### Comparison of point defects in crystals that contain platinum by density of states near the Fermi level and change in volume per atom

The table below lists the density of states near the Fermi level and change in volume per atom of 14 point defects in crystals that contain platinum. All values were calculated with r2SCAN in GPAW 26.7.0.

\begin{tabular}{lrrrr}
\hline
crystal & crystal structure & defect & DOS within 0.4 eV of the Fermi level (states/eV per atom) & change in volume (\%) \\
\hline
VPt3 & I4/mmm & 16.7\% Au & 0.75 & 2.3 \\
Co2NiPtSi4 & Pm & 25\% Al & 0.37 & 1.8 \\
PtIrSi2 & P2\_1/m & 25\% Ga & 0.22 & 1.6 \\
PtSb2 & Pa-3 & 12.5\% Bi & 0.17 & 1.6 \\
CuPt & R-3m & 25\% Ag & 0.42 & 1.5 \\
Mn2Ni5Pt & P4/mmm & 20\% Cu & 0.59 & 1.1 \\
Pt8Si3Ge & C2/m & 16.7\% Ga & 0.28 & 0.4 \\
CoNiPt2Si2 & R3m & 12.5\% Zn & 0.56 & 0.4 \\
Pt3Rh & Cu3Au type & 16.7\% Pd & 1.56 & -0.4 \\
AgPt3 & Cu3Au type & 16.7\% Ga & 0.53 & -0.9 \\
PtAs & NiAs type & 25\% Ge & 0.43 & -1.1 \\
Pt & fcc & 12.5\% Ni & 1.25 & -3.0 \\
Hg4Pt & Im-3m & 25\% Mg & 0.19 & -3.0 \\
Pt2Sn3 & P6\_3/mmc & 16.7\% Ga & 0.29 & -3.6 \\
\hline
\end{tabular}

Of all entries, VPt3 with 16.7% Au has the largest change in volume per atom (2.3 %) and Pt2Sn3 with 16.7% Ga has the smallest change in volume per atom (-3.6 %). Knowing the density of states near the Fermi level of a crystal here tells you little about its change in volume per atom, because the two do not track each other in any clear way.